Volume per atom, transverse speed of sound and Poisson's ratio of crystals of space group P-3m1 that contain tin

For 16 crystals of space group P-3m1 that contain tin, the volume per atom, transverse speed of sound and Poisson's ratio were calculated with PET-OMat-S. The calculations were run in UPET 0.3.1, and the results are collected in the table.

| crystal | volume per atom (Å³) | transverse speed of sound (km/s) | Poisson's ratio |
|---|---|---|---|
| CoCuSn2 | 18.1 | 2.06 | 0.3363 |
| NiPtSn2 | 19.1 | 1.99 | 0.3371 |
| InAuSn2 | 28.5 | 0.92 | 0.3935 |
| Ni3CuAu2Sn6 | 19.5 | 1.97 | 0.3231 |
| Ni3Au5Sn8 | 21.0 | 1.62 | 0.3513 |
| Cu2AuSn3 | 20.8 | 1.67 | 0.3487 |
| Cd2SnS3 | 22.2 | 2.19 | 0.3157 |
| HgSn2Se3 | 26.8 | 0.92 | 0.4208 |
| SnPb2S3 | 26.3 | 2.00 | 0.2887 |
| GeSn2S3 | 23.3 | 2.41 | 0.2853 |
| In3CuAu2Sn6 | 27.2 | 1.04 | 0.3762 |
| AuPtSn2 | 22.2 | 1.34 | 0.3910 |
| CdNiSn2 | 21.9 | 1.92 | 0.3061 |
| Zn2SnS3 | 19.2 | 2.38 | 0.3189 |
| AuRhSn2 | 21.4 | 1.82 | 0.3302 |
| CuAuSn2 | 21.6 | 1.55 | 0.3518 |

- In general, the transverse speed of sound is lower where the Poisson's ratio is higher.
- This does not hold for every pair. CoCuSn2 has a higher Poisson's ratio than CdNiSn2 (0.3363 against 0.3061), but a higher transverse speed of sound (2.06 km/s against 1.92 km/s).
- A mean Poisson's ratio of 0.3022 is found for the 4 crystals that contain sulfur, compared with 0.3555 for the rest.
- For HgSn2Se3, a Poisson's ratio of 0.4208 is calculated, which is the highest in the table. The lowest Poisson's ratio is that of GeSn2S3, 0.2853.